The values in this table are density, effective electron mass and band gap for 14 crystals of space group Pmm2 that contain oxygen, calculated in VASP at the r2SCAN level.

```
crystal     density (g/cm³)  electron mass (mₑ)  band gap (eV)
HfSnPb2O6               9.6                0.35          3.233
ScTaPb2O6               8.8                0.34          2.950
BaSn2PbO6               8.1                0.25          1.773
HfWO5                   7.4                0.93          0.437
NbPb2SbO6               7.4                0.50          0.788
Ba3HfTi2O9              6.8                0.88          2.586
Ba2TiSnO6               6.6                0.39          2.684
ZrHfGe2O6               6.2                0.52          1.668
Ba2ZrTiO6               6.0                1.85          2.800
BaZr2SnO6               6.0                0.84          3.157
Ba2SrTi3O9              5.7                0.65          2.241
KLaZr2O6                5.3                0.71          3.752
CaZn3O4                 4.8                0.27          1.687
Mg2TiSnO6               3.9                0.49          2.917
```

The highest density in the table belongs to HfSnPb2O6 (9.6 g/cm³), and the lowest to Mg2TiSnO6 (3.9 g/cm³). For these crystals, knowing the effective electron mass does not help much in guessing the density. The 4 crystals that contain lead have a mean density of 8.5 g/cm³, while the rest average 5.9 g/cm³.